Table contents: volume per atom, density and refractive index of 6 crystals that contain titanium, from LDA+U calculations performed with the unnamed plane-wave code.

```
crystal           structure  volume per atom (Å³)  density (g/cm³)  long-wavelength refractive index
La2MgTiO6               R-3                  11.7              6.4                              2.28
Sr4TiSnO8              C2/m                  13.6              5.6                              2.08
SrTiO3     cubic perovskite                  11.5              5.3                              2.38
Sr2TiO4              I4/mmm                  13.0              5.2                              2.20
SrMgTi2O6             Fm-3m                  11.2              4.5                              2.40
MgTiO3     cubic perovskite                  10.8              3.7                              2.41
```

Ordering the crystals by refractive index gives exactly the reverse sequence of ordering them by volume per atom.